**Nitrogen interstitials, calculated density of states near the Fermi level, defect formation energy and maximum shift of a host atom**

Using VASP with PBEsol, we computed the density of states near the Fermi level, defect formation energy and maximum shift of a host atom of 12 nitrogen interstitials. The table gives the values.

| crystal | crystal structure | defect | DOS within 0.4 eV of the Fermi level (states/eV per atom) | defect formation energy (eV) | max. shift of a host atom (Å) |
|---|---|---|---|---|---|
| MoN | WC type | N interstitial, cell of 37 atoms | 0.504 | 4.0 | 0.641 |
| Ta3Nb2C5 | C2/m | N interstitial, cell of 31 atoms | 0.311 | 3.7 | 0.278 |
| Ag | fcc | N interstitial, cell of 28 atoms | 0.273 | 3.1 | 0.125 |
| WSi2 | I4/mmm | N interstitial, cell of 28 atoms | 0.154 | 2.7 | 0.220 |
| WMoSi4 | Cmme | N interstitial, cell of 37 atoms | 0.154 | 2.7 | 0.220 |
| Zr3HfCN3 | R3m | N interstitial, cell of 33 atoms | 0.264 | 2.6 | 0.154 |
| NaTi2O4 | spinel | N interstitial, cell of 29 atoms | 0.320 | 2.5 | 1.125 |
| Sb | R-3m | N interstitial, cell of 33 atoms | 0.331 | 2.1 | 0.804 |
| IrMo | WC type | N interstitial, cell of 37 atoms | 0.739 | 1.4 | 0.132 |
| WN | wurtzite | N interstitial, cell of 37 atoms | 0.524 | 1.0 | 1.438 |
| Fe3Ge | Cu3Au type | N interstitial, cell of 33 atoms | 0.994 | -0.3 | 0.059 |
| Ti2Ag | I4/mmm | N interstitial, +2% biaxial strain in the (001) plane, cell of 28 atoms | 0.708 | -2.7 | 0.305 |

- There was a general trend in the table for the defect formation energy to be lower when the density of states near the Fermi level was higher.
- The trend did not hold for the N interstitial in MoN and the N interstitial in Zr3HfCN3: the N interstitial in MoN had the higher density of states near the Fermi level (0.504 states/eV per atom, against 0.264 states/eV per atom for the N interstitial in Zr3HfCN3), but its defect formation energy, 4.0 eV, was higher than that of the N interstitial in Zr3HfCN3, 2.6 eV.
- Another case that did not fit was the N interstitial in Ta3Nb2C5 compared with the N interstitial in WSi2. With 0.311 states/eV per atom, the N interstitial in Ta3Nb2C5 had the higher density of states near the Fermi level of the two (the N interstitial in WSi2: 0.154 states/eV per atom). Its defect formation energy, however, was higher, with 3.7 eV for the N interstitial in Ta3Nb2C5 and 2.7 eV for the N interstitial in WSi2.
- The highest defect formation energy in the table was found for the N interstitial in MoN, at 4.0 eV. The lowest defect formation energy was that of the N interstitial in Ti2Ag, at -2.7 eV.

Each defect was neutral, and atoms were exchanged with the pure elements in computing its energy.